**Calculated density of states near the Fermi level and work function of films with (111) faces that contain platinum**

The table gives density of states near the Fermi level and work function for 16 films with (111) faces that contain platinum, calculated with PBEsol in GPAW.

| crystal | crystal structure | film | DOS within 0.2 eV of the Fermi level (states/eV per atom) | work function (eV) |
|---|---|---|---|---|
| Ag2Pt3Sn4(111) | – | 11 Å, Ag at the surface | 0.4 | 4.39 |
| In2Pt(111) | – | 15 Å, In at the surface | 0.4 | 4.17 |
| AlIn3Pt2(111) | – | 15 Å, Al at the surface | 0.4 | 4.35 |
| GaIn3Pt2(111) | – | 15 Å, Ga at the surface | 0.4 | 4.40 |
| Ni3Pt2Si4(111) | – | 9 Å, Pt at the surface | 0.4 | 5.16 |
| In3Pt2Sn(111) | – | 15 Å, Sn at the surface | 0.5 | 4.36 |
| Ti2Pd3Pt3(111) | – | 9 Å, Pd at the surface | 0.6 | 5.09 |
| Ti2Ni3Pt3(111) | – | 9 Å, Ni at the surface | 0.6 | 4.75 |
| Fe3Pt3Ge2(111) | – | 8 Å, Pt at the surface | 0.7 | 5.02 |
| MgScPt2(111) | – | 8 Å, Pt at the surface | 0.8 | 3.77 |
| ZnGaPt6(111) | – | 9 Å, Ga at the surface | 0.9 | 5.15 |
| LiZnPt6(111) | – | 9 Å, Li at the surface | 1.0 | 4.99 |
| Co3Pt(111) | Cu3Au type | 8.3 Å | 1.1 | 5.27 |
| Ni2Ag3Pt3(111) | – | 9 Å, Pt at the surface | 1.2 | 5.65 |
| Ni3Pt(111) | Cu3Au type | 4.2 Å | 1.7 | 5.29 |
| Pt(111) | fcc | 4.5 Å | 2.3 | 5.73 |

A higher density of states near the Fermi level tends to go with a larger work function, though not in every case. Not every pair follows the tendency. MgScPt2(111) has a higher density of states near the Fermi level than Ni3Pt2Si4(111) (0.8 states/eV per atom and 0.4 states/eV per atom), but its work function is smaller (3.77 eV and 5.16 eV). Among the crystals, the 4 that contain indium average 4.32 eV in work function. The others average 5.02 eV.